Calculations with PBEsol in GPAW give the mean nearest-neighbour distance and density of the 13 crystals of space group Pmn2_1 listed in the table below. The mean atomic mass needs no calculation of this kind, since the formula determines it.

| crystal | mean nearest-neighbour distance (Å) | mean atomic mass (u) | density (g/cm³) |
|---|---|---|---|
| CsPbBrCl2 | 2.97 | 98.2 | 4.81 |
| NbBiTe4 | 2.81 | 135.4 | 7.43 |
| Ga4CuAu | 2.58 | 89.9 | 9.13 |
| CuAuGe2 | 2.48 | 101.4 | 9.72 |
| HfNiSiGe | 2.44 | 84.5 | 9.51 |
| NiPdGe | 2.44 | 79.2 | 9.93 |
| TiMnSi2 | 2.40 | 39.7 | 5.11 |
| NiPtGe | 2.36 | 108.8 | 13.02 |
| FeCoAs2 | 2.29 | 66.2 | 8.52 |
| CoCuSi2 | 2.28 | 44.7 | 6.08 |
| ZnCu2SiS4 | 2.20 | 43.6 | 4.10 |
| ZnGeN2 | 1.87 | 41.5 | 5.96 |
| CdSO4 | 1.61 | 34.7 | 4.71 |

Crystals with a higher mean atomic mass tend to have a larger mean nearest-neighbour distance as well, though the rule is not without exceptions. Exceptions exist, and NiPtGe and Ga4CuAu provide one. Although NiPtGe has the higher mean atomic mass of the two, 108.8 u against 89.9 u, its mean nearest-neighbour distance of 2.36 Å is smaller than that of Ga4CuAu, 2.58 Å. The mean nearest-neighbour distance spans a range from 1.61 Å for CdSO4 up to 2.97 Å for CsPbBrCl2.